For 7 antimony-doped crystals I calculated the change in volume per atom and distance to the site's neighbours with PBEsol, using GPAW 26.7.0. The results are in the table.

| crystal | crystal structure | defect | change in volume (%) | mean distance to neighbours (Å) |
|---|---|---|---|---|
| Si7Ge | R3m | Sb-doped, cell of 32 atoms | 1.02 | 2.55 |
| SiGe5 | Imm2 | Sb-doped, +1% biaxial strain in the (001) plane, cell of 30 atoms | 1.20 | 2.63 |
| Mg2Cd4Te3Se3 | P3m1 | Sb-doped, cell of 36 atoms | 1.35 | 2.91 |
| Zn2CdSe3 | P3m1 | Sb-doped, cell of 24 atoms | 1.70 | 2.79 |
| Si3Ge5Sn2 | R3m | Sb-doped, cell of 30 atoms | 1.94 | 2.70 |
| Si5SnC6 | Cm | Sb-doped, cell of 24 atoms | 3.35 | 2.08 |
| SiP2 | Pa-3 | Sb-doped, cell of 24 atoms | 3.98 | 2.60 |

Sb-doped Mg2Cd4Te3Se3 had the largest distance to the site's neighbours in the table (2.91 Å), and Sb-doped Si5SnC6 had the smallest distance to the site's neighbours (2.08 Å). Across these crystals, knowing the change in volume per atom told little about the distance to the site's neighbours.